Single layers compared by effective electron mass and minimum direct gap

The table below lists the effective electron mass and minimum direct gap of 7 single layers, calculated with LDA in VASP 6.6.1. All structures were first relaxed with PBE+D3(BJ), and the properties were then calculated on those geometries.

```
crystal   electron mass (mₑ)  minimum direct gap (eV)
CuTe2Cl                1.572                    1.061
MgSn3O4                1.237                    2.505
AlAgCl4                0.416                    3.176
Bi2I3Br3               0.406                    2.581
GaSe                   0.146                    1.990
InBiSe3                0.135                    1.369
GaTlTeSe               0.127                    1.244
```

Of the crystals in the table, AlAgCl4 has the largest minimum direct gap, at 3.176 eV, and CuTe2Cl has the smallest, at 1.061 eV. Within this table there is no discernible connection between the minimum direct gap and the effective electron mass. A mean minimum direct gap of 1.534 eV is found for the 3 crystals that contain selenium, compared with 2.331 eV for all other entries.